Using CP2K with LDA, formation energy, density and volume per atom were computed for 15 crystals that contain indium, and these values make up the table below.

| crystal | structure | formation energy (eV/atom) | density (g/cm³) | volume per atom (Å³) |
|---|---|---|---|---|
| In2TeS | Pmn2_1 | -0.4291 | 6.0 | 26.81 |
| GaIn3Se3S | P3m1 | -0.5321 | 5.4 | 26.17 |
| Al2GaInO6 | P-6m2 | -2.2849 | 5.2 | 10.72 |
| AlGa4In3Sb8 | Pm | -0.1117 | 5.6 | 30.04 |
| ScAl2InN4 | P2/m | -1.3160 | 5.7 | 9.85 |
| AlGaIn2AsN3 | Amm2 | -0.2945 | 5.9 | 15.52 |
| In2TeSe | P6_3mc | -0.3862 | 5.8 | 31.41 |
| YInP2 | P4/mmm | -0.7867 | 5.2 | 21.17 |
| In4SbAs2P | R3m | -0.1587 | 5.6 | 28.40 |
| YGa2InO6 | R3 | -2.4165 | 6.4 | 11.33 |
| Al2InCuO4 | P-6m2 | -2.3953 | 5.8 | 10.53 |
| AlInP2 | P-4m2 | -0.4189 | 3.8 | 22.28 |
| AlIn3AsN3 | Pm | -0.3634 | 6.2 | 16.46 |
| InFeH2S4 | Amm2 | -0.4428 | 3.9 | 15.94 |
| In2BSb2P | I-4m2 | 0.1948 | 5.7 | 24.92 |

Reading down the column, In2BSb2P has the highest formation energy, 0.1948 eV/atom, and YGa2InO6 the lowest, -2.4165 eV/atom. As a rule, though not without exceptions, a larger volume per atom goes together with a higher formation energy in this table. GaIn3Se3S runs against this trend. Its volume per atom is larger than that of AlGaIn2AsN3 (26.17 Å³ against 15.52 Å³), yet its formation energy is lower (-0.5321 eV/atom against -0.2945 eV/atom). Another exception appears with In2TeSe and In2BSb2P: In2TeSe has the larger volume per atom (31.41 Å³ against 24.92 Å³), yet its formation energy is lower than that of In2BSb2P (-0.3862 eV/atom against 0.1948 eV/atom). The 3 crystals that contain oxygen have a mean formation energy of -2.3656 eV/atom. The others average -0.4204 eV/atom.